A table of volume per atom, density and effective hole mass for crystals of two elements

We used CP2K 2026.2 with optB88-vdW to calculate the volume per atom, density and effective hole mass of 6 crystals of two elements. The table shows what came out. We did not need any calculation for the mean atomic mass, because it comes straight from the formula.

| crystal | structure | volume per atom (Å³) | mean atomic mass (u) | density (g/cm³) | hole mass (mₑ) |
|---|---|---|---|---|---|
| WO2 | P6_3/mmc | 11.44 | 71.95 | 10.442 | 0.459 |
| ZrO2 | Pbcn | 12.50 | 41.07 | 5.456 | 2.095 |
| SeO2 | P4_12_12 | 14.66 | 36.99 | 4.191 | 9.032 |
| WSe2 | P6_3/mmc | 21.32 | 113.93 | 8.873 | 0.898 |
| Lu2S3 | R-3c | 23.57 | 89.22 | 6.285 | 0.509 |
| SrS | rock salt | 27.48 | 59.84 | 3.616 | 0.522 |

Most of the time, the crystals whose density is higher are also the ones whose mean atomic mass is higher. WO2 and WSe2 depart from this pattern. The density is higher for WO2 (10.442 g/cm³) than for WSe2 (8.873 g/cm³), yet the mean atomic mass of WO2, at 71.95 u, is lower than the 113.93 u found for WSe2. Even though the atoms of WSe2 are heavier, WSe2 is less dense than WO2. This is because each atom takes up more room, 21.32 Å³ against 11.44 Å³, and density is mean atomic mass divided by volume per atom.